For 7 crystals that contain platinum, we calculated the formation energy, maximum zone-centre phonon frequency without LO shift and shear modulus. The calculations used PET-OMAD-S and were carried out in UPET 0.3.1.

| crystal | structure | formation energy (eV/atom) | max. phonon at Γ, no LO shift (cm⁻¹) | shear modulus (GPa) |
|---|---|---|---|---|
| BaZnGaPt | R3m | −0.571 | 199.52 | 20.4 |
| PtSn3S8 | R-3m | −0.443 | 326.59 | 23.6 |
| PdPtPbSb | P3m1 | −0.339 | 188.37 | 30.1 |
| SrTiGa2Pt2 | Imm2 | −0.646 | 235.37 | 36.5 |
| In2Pt8Sb | P4/mmm | −0.345 | 204.04 | 57.1 |
| TiPt2Si | Pmc2_1 | −0.855 | 349.86 | 62.5 |
| ZrPtSi | Pnma | −1.236 | 371.64 | 93.3 |

Look down the table, and a pattern appears. A higher formation energy generally goes with a lower maximum zone-centre phonon frequency without LO shift. PtSn3S8 and BaZnGaPt break the pattern. The formation energy of PtSn3S8, −0.443 eV/atom, is higher than the −0.571 eV/atom of BaZnGaPt. Even so, its maximum zone-centre phonon frequency without LO shift is higher: 326.59 cm⁻¹ against 199.52 cm⁻¹. The formation energy spans a range from −1.236 eV/atom for ZrPtSi to −0.339 eV/atom for PdPtPbSb.

Not all of these crystals are known to be makeable. Calculations of this kind cannot settle that, and some exist only on paper.